We calculate the maximum atomic spin moments of 16 crystals that contain oxygen with RPBE, using SIESTA 5.4.2, and collect the results in the table below. All structures come from a prior relaxation with PBEsol. The mean atomic mass is not a calculated result. It follows from the formula.

| crystal | structure | mean atomic mass (u) | max. spin moment of an atom (μB) |
|---|---|---|---|
| LiMnO2 | Fddd | 23.5 | 3.4 |
| TiNi4SiO8 | F-43m | 31.3 | 1.6 |
| MgCo3O4 | P3m1 | 33.1 | 2.6 |
| TiNi4GeO8 | F-43m | 34.5 | 1.6 |
| YCrO3 | Pnma | 37.8 | 2.7 |
| TiNi4SnO8 | F-43m | 37.8 | 1.6 |
| AlInCu3O6 | R3m | 38.9 | 0.6 |
| La2AlRuO6 | R-3 | 50.2 | 0.6 |
| Sr2FeBiO6 | Fm-3m | 53.6 | 2.5 |
| LaFe2BiO6 | R32 | 55.6 | 2.9 |
| Ba2Fe2S2OF2 | I4/mmm | 56.1 | 3.5 |
| Ba2Ni2S2OF2 | I4/mmm | 56.7 | 0.8 |
| Ta2CoO6 | P4_2/mnm | 57.4 | 2.6 |
| ScFeBi2O6 | R3 | 61.5 | 4.0 |
| Ba2CuWO6 | I4/mmm | 61.8 | 0.0 |
| Ba2FeHgO4 | P4/mmm | 74.4 | 2.8 |

In this table, mean atomic mass and maximum atomic spin moment show no clear relation. For maximum atomic spin moment, the values run between 0.0 μB for Ba2CuWO6 and 4.0 μB for ScFeBi2O6. With 61.5 u and 61.8 u, ScFeBi2O6 and Ba2CuWO6 hardly differ in mean atomic mass. Their maximum atomic spin moments, 4.0 μB and 0.0 μB, differ clearly. On average, the maximum atomic spin moment comes to 3.1 μB for the 5 crystals that contain iron and to 1.6 μB for the rest.